The following table gathers 10 hydrogen interstitials in crystals that contain oxygen. For each of them, the maximum shift of a host atom, defect formation energy and maximum gap near the Fermi level were obtained by calculation with PBEsol in the unnamed code.

```
crystal      crystal structure                            defect  max. shift of a host atom (Å)  defect formation energy (eV)  max. gap near the Fermi level (eV)
InHO2                   Pmn2_1  H interstitial, cell of 33 atoms                          0.316                           1.0                               1.833
Ti2SnO6                     C2  H interstitial, cell of 37 atoms                          1.001                           0.4                               2.274
ThSeO                   P4/nmm  H interstitial, cell of 25 atoms                          0.040                           1.7                               0.642
Si3CO8                      C2  H interstitial, cell of 25 atoms                          0.955                           1.5                               2.932
CaMo2PbO8                  I-4  H interstitial, cell of 25 atoms                          0.534                           1.0                               1.989
HfTiO4                    C2/m  H interstitial, cell of 37 atoms                          0.377                           0.7                               3.303
TaAlO4                    Pbcn  H interstitial, cell of 49 atoms                          0.204                           1.2                               3.408
SiGe3N4O2                   P1  H interstitial, cell of 31 atoms                          0.210                           1.9                               2.970
ScAlO3                     R3c  H interstitial, cell of 71 atoms                          0.164                           3.1                               4.792
Ba4Ti2PtO10               Cmce  H interstitial, cell of 35 atoms                          0.480                           0.6                               0.581
```

On the whole, the defect formation energy is lower where the maximum shift of a host atom is larger. This is a tendency, not a strict law. Exceptions exist, and the H interstitial in Si3CO8 and the H interstitial in HfTiO4 provide one. Although the H interstitial in Si3CO8 has the larger maximum shift of a host atom of the two, 0.955 Å against 0.377 Å, its defect formation energy of 1.5 eV is higher than that of the H interstitial in HfTiO4, 0.7 eV. Of all the crystals in the table, the H interstitial in Ti2SnO6 has the largest maximum shift of a host atom, 1.001 Å, and the H interstitial in ThSeO the smallest, 0.040 Å.